### Comparing maximum atomic spin moment and maximum gap near the Fermi level across point defects in crystals that contain gallium

For this part of the report we calculated the maximum atomic spin moment and maximum gap near the Fermi level of 6 point defects in crystals that contain gallium using PBEsol+D3(BJ) in SIESTA, and the results are collected in the table. All crystal structures come from an earlier relaxation with r2SCAN.

```
crystal     crystal structure                                       defect  max. spin moment of an atom (μB)  max. gap near the Fermi level (eV)
AlGa2InO6                  R3                   Hg-doped, cell of 40 atoms                             0.168                               1.583
Sr2GaSbO6                I4/m                 Sb vacancy, cell of 39 atoms                             0.613                               1.931
GaAlAs2                    Cm   Ga vacancy (site 2 of 3), cell of 35 atoms                             0.279                               0.794
AlGaTe2                     –                                20% Pb, sheet                             0.201                               0.745
Al3GaAs2P2                 Pm  As vacancy (next to 4 Al), cell of 31 atoms                             0.163                               0.534
Ga2O3                    Ia-3   Ga vacancy (site 2 of 2), cell of 39 atoms                             0.320                               2.439
```

Most of the time, the crystals whose maximum gap near the Fermi level is larger are also the ones whose maximum atomic spin moment is larger. This does not hold for Hg-doped AlGa2InO6 and the Ga vacancy in GaAlAs2, though: the maximum gap near the Fermi level of Hg-doped AlGa2InO6 is larger (1.583 eV compared with 0.794 eV), yet its maximum atomic spin moment is smaller than that of the Ga vacancy in GaAlAs2 (0.168 μB compared with 0.279 μB). The maximum gap near the Fermi level ranges from 0.534 eV for the As vacancy in Al3GaAs2P2 up to 2.439 eV for the Ga vacancy in Ga2O3. We split the table into the 3 crystals that contain oxygen and the others. The mean maximum gap near the Fermi level is 1.984 eV for the first group and 0.691 eV for the second.